All values of minimum optical phonon frequency, maximum zone-centre phonon frequency without LO shift and mean nearest-neighbour distance in the table refer to 9 crystals that contain tin and were computed with MACE 0.3.16 at the MACE-MPA-0 level.

| crystal | min. optical phonon at Γ (cm⁻¹) | max. phonon at Γ, no LO shift (cm⁻¹) | mean nearest-neighbour distance (Å) |
|---|---|---|---|
| MgSn3 (Cu3Au type) | 30.94 | 141 | 3.327 |
| ScPtSn2 (P4/mmm) | −27.80 | 199 | 3.030 |
| SnPbSeS (P4/mmm) | −121.19 | 101 | 3.021 |
| Ni3Au3Sn2 (Amm2) | 16.03 | 168 | 2.709 |
| FeCuSn2O6 (R3) | 105.21 | 575 | 2.074 |
| IrSnO4 (Cmmm) | 96.83 | 682 | 2.020 |
| VSi4SnC4 (Imm2) | −48.87 | 743 | 1.992 |
| Zn2SiSnN4 (Pc) | 105.03 | 771 | 1.905 |
| ZnGe2SnO7 (C2) | −55.25 | 889 | 1.816 |

The mean nearest-neighbour distance ranges from 1.816 Å for ZnGe2SnO7 to 3.327 Å for MgSn3. A lower maximum zone-centre phonon frequency without LO shift is mostly found in crystals whose mean nearest-neighbour distance is larger. This trend does not hold for every pair, however. Of MgSn3 and SnPbSeS, MgSn3 has the larger mean nearest-neighbour distance (3.327 Å against 3.021 Å), yet its maximum zone-centre phonon frequency without LO shift (141 cm⁻¹) is higher than that of SnPbSeS (101 cm⁻¹). Imaginary phonon frequencies are reported in the table as negative numbers. Where they occur, the structure is not dynamically stable in the form considered.